Table of minimum direct gap, mean nearest-neighbour distance and ionisation energy for films with (11-20) faces

We calculated the minimum direct gap, mean nearest-neighbour distance and ionisation energy of 9 films with (11-20) faces with PBE. The runs were done in GPAW 26.7.0. The table shows the results.

```
crystal            crystal structure                    film  minimum direct gap (eV)  mean nearest-neighbour distance (Å)  ionisation energy (eV)
AlN(11-20)                  wurtzite                  11.0 Å                    2.948                                1.866                   5.790
CsNaF2(11-20)                   R-3m                   9.5 Å                    4.445                                2.426                   5.406
GaAlAs2(11-20)                   R3m                  10.2 Å                    1.051                                2.472                   5.138
ZnCdSe2(11-20)                  P3m1                  10.5 Å                    1.521                                2.499                   5.734
In2AsP(11-20)                   P3m1                   4.3 Å                    1.902                                2.540                   5.433
CaMgAl4Si4(11-20)                  –  8 Å, Mg at the surface                    0.264                                2.569                   4.324
GaAlSb2(11-20)                   R3m                   4.4 Å                    1.384                                2.639                   4.985
CsGeBr3(11-20)                   R3m                  16.0 Å                    2.042                                2.799                   5.571
CsKBr2(11-20)                   R-3m                   5.0 Å                    4.088                                3.241                   5.665
```

The largest value of the mean nearest-neighbour distance is 3.241 Å, for CsKBr2(11-20). The smallest is 1.866 Å, for AlN(11-20). No clear tendency connects the ionisation energy with the mean nearest-neighbour distance in these crystals. For AlN(11-20), the ionisation energy is 5.790 eV and the mean nearest-neighbour distance is 1.866 Å. For ZnCdSe2(11-20), they are 5.734 eV and 2.499 Å. So the ionisation energy matches closely, but the mean nearest-neighbour distance clearly differs.